### Table of minimum direct gaps: crystals of space group Pnma

For 14 crystals of space group Pnma, the minimum direct gaps below were computed with PBEsol using FLEUR. No calculation is needed for the mean atomic mass: the formula gives it.

| crystal | minimum direct gap (eV) | mean atomic mass (u) |
|---|---|---|
| CaH2 | 3.567 | 14.03 |
| Li2S | 3.954 | 15.31 |
| CaLiN | 1.490 | 20.34 |
| YAlO3 | 5.691 | 32.78 |
| NaSbO3 | 1.488 | 38.55 |
| NaTaO3 | 2.698 | 50.39 |
| LaYO3 | 4.419 | 55.16 |
| In2O3 | 0.384 | 55.53 |
| CdSnO3 | 0.842 | 55.82 |
| SrHfO3 | 4.146 | 62.82 |
| Sr2Si | 0.258 | 67.78 |
| BaCl2 | 4.878 | 69.41 |
| LaLuO3 | 4.123 | 72.38 |
| RbBaI3 | 3.568 | 120.70 |

No clear link between mean atomic mass and minimum direct gap appears in these values.